**Formation energy, band gap on the k-point mesh and volume per atom in a set of crystals that contain iron**

We calculated the formation energy, band gap on the k-point mesh and volume per atom of 8 crystals that contain iron with PBE+U, using VASP. The table shows the results. Gaps under 0.1 eV are given as zero. The mean atomic mass was not calculated with the method above. It follows from the chemical formula.

```
crystal              formation energy (eV/atom)  gap on the k-point mesh (eV)  mean atomic mass (u)  volume per atom (Å³)
NaFe3Ir4O12 (Immm)                        -1.28                          0.00                 57.57                 11.08
FeNi2As2O9 (P1)                           -1.43                          0.59                 33.36                 14.15
KFe2O3 (C2/m)                             -1.57                          0.00                 33.13                 16.70
MnFeAs2O7 (C2)                            -1.80                          1.55                 33.87                 12.99
BaErFe4O7 (P1)                            -2.27                          1.80                 49.23                 14.29
Fe4OF7 (Pc)                               -2.45                          2.14                 31.03                 12.42
CaNb2Fe2O9 (Cmc2_1)                       -2.62                          2.53                 34.40                 13.15
BaBe2FeO4 (P-62c)                         -2.65                          3.07                 34.40                 12.51
```

Comparing the mean atomic mass with the volume per atom across the table reveals no clear pattern. Among these crystals, the volume per atom is largest for KFe2O3 (16.70 Å³) and smallest for NaFe3Ir4O12 (11.08 Å³).